### Work function and surface energy of films that contain germanium

The work function and surface energy shown for these 11 films that contain germanium come from r2SCAN calculations run in GPAW.

```
crystal           crystal structure    film  work function (eV)  surface energy (J/m²)
BaMg2Ge2(100)                I4/mmm   4.6 Å               2.632                    0.8
LaRhGe3(100)                   I4mm   6.6 Å               3.973                    1.0
HfTiSi3Ge(100)                   C2   4.3 Å               4.121                    1.4
GeSn(100)                      C2/m   5.4 Å               4.372                    0.4
CoNiGe2(010)                 Pmc2_1  11.7 Å               4.414                    2.0
W2MoSi4Ge2(010)                C2/m   4.6 Å               4.653                    2.0
RuGe(110)                 CsCl type   8.5 Å               4.734                    1.4
GeSnSb2Te5(010)                  Cm   9.3 Å               4.761                    0.2
Si2GeSnC2(11-20)               P3m1   5.2 Å               4.783                    1.0
CoPtSiGe(100)                Pmn2_1   7.0 Å               4.808                    1.9
TiPtGe2(010)                 Pmc2_1  19.3 Å               4.837                    1.4
```

For GeSnSb2Te5(010) and TiPtGe2(010), the work function is close, at 4.761 eV and 4.837 eV. The surface energy, at 0.2 J/m² and 1.4 J/m², is not. Sorting the table by work function leaves the surface energy without a clear pattern. Averaged over the 3 crystals that contain tin, the surface energy is 0.5 J/m², against 1.5 J/m² for the rest.